### Minimum direct gaps of crystals that contain oxygen

For 11 crystals that contain oxygen, the minimum direct gaps were calculated with SCAN using VASP 6.6.1 and are given below. Before the present calculations, all structures had been relaxed using PBEsol. The mean atomic mass is not a result of the calculations but follows from the chemical formula.

| crystal | mean atomic mass (u) | minimum direct gap (eV) |
|---|---|---|
| NaNbO3 (cubic perovskite) | 32.8 | 2.879 |
| Sn2Bi2O7 (Fd-3m) | 69.8 | 3.284 |
| SiGeO4 (F-43m) | 27.5 | 4.892 |
| ZrSi2O6 (C222) | 27.0 | 5.728 |
| MgTa2O6 (P4_2/mnm) | 53.6 | 3.340 |
| BaHfGa2O6 (I-42m) | 55.1 | 3.287 |
| MgPbO3 (R3c) | 55.9 | 1.286 |
| Ba2SrHf3O9 (P4/mmm) | 69.4 | 4.405 |
| Sr2ZrPbO6 (Pmm2) | 57.0 | 1.721 |
| MgSO4 (Cmcm) | 20.1 | 6.454 |
| KScTi2O6 (Amm2) | 27.6 | 3.453 |

A higher mean atomic mass is in general accompanied by a smaller minimum direct gap. The tendency is not followed by Ba2SrHf3O9 and NaNbO3. Although the mean atomic mass of Ba2SrHf3O9 is higher (69.4 u against 32.8 u), its minimum direct gap is larger than that of NaNbO3 (4.405 eV against 2.879 eV). Values of minimum direct gap extend from 1.286 eV, calculated for MgPbO3, up to 6.454 eV, calculated for MgSO4.